## Maximum zone-centre phonon frequency without LO shift, formation energy and volume per atom for crystals that contain indium

Calculated values of maximum zone-centre phonon frequency without LO shift, formation energy and volume per atom follow for 10 crystals that contain indium. Method: PET-MAD-S 1.6+D3(BJ). Program: UPET. Unlike the other columns, mean atomic mass follows from the formula alone.

| crystal | mean atomic mass (u) | max. phonon at Γ, no LO shift (cm⁻¹) | formation energy (eV/atom) | volume per atom (Å³) |
|---|---|---|---|---|
| GaIn5Sb4P2 (Cm) | 99.40 | 325.4 | −0.22 | 30.17 |
| InSe (P6_3/mmc) | 96.90 | 233.6 | −0.67 | 29.44 |
| InSe (R3m) | 96.90 | 233.4 | −0.67 | 29.23 |
| In3AuP2Te2 (P-4m2) | 107.32 | 306.5 | −0.29 | 28.82 |
| InS (P-6m2) | 73.44 | 303.6 | −0.76 | 26.22 |
| Sc2In2Sb3F3 (C2) | 74.18 | 410.4 | −1.70 | 24.89 |
| TaInSe2S2 (Pm) | 86.31 | 334.4 | −0.84 | 23.49 |
| Y2Sc3In2N7 (Imm2) | 45.74 | 647.4 | −1.55 | 12.54 |
| Al2Ga2InN5 (Cm) | 37.83 | 745.3 | −0.96 | 11.61 |
| Sc4InN5 (I4/mmm) | 36.47 | 643.2 | −1.84 | 11.41 |

On the whole, the formation energy is higher where the mean atomic mass is higher. One exception: Sc2In2Sb3F3 has a higher mean atomic mass than Al2Ga2InN5, 74.18 u against 37.83 u, but a lower formation energy, −1.70 eV/atom against −0.96 eV/atom. GaIn5Sb4P2 has the highest formation energy in the table, at −0.22 eV/atom, and Sc4InN5 the lowest, at −1.84 eV/atom. Among the crystals, the 3 that contain scandium average −1.70 eV/atom in formation energy. The others average −0.63 eV/atom.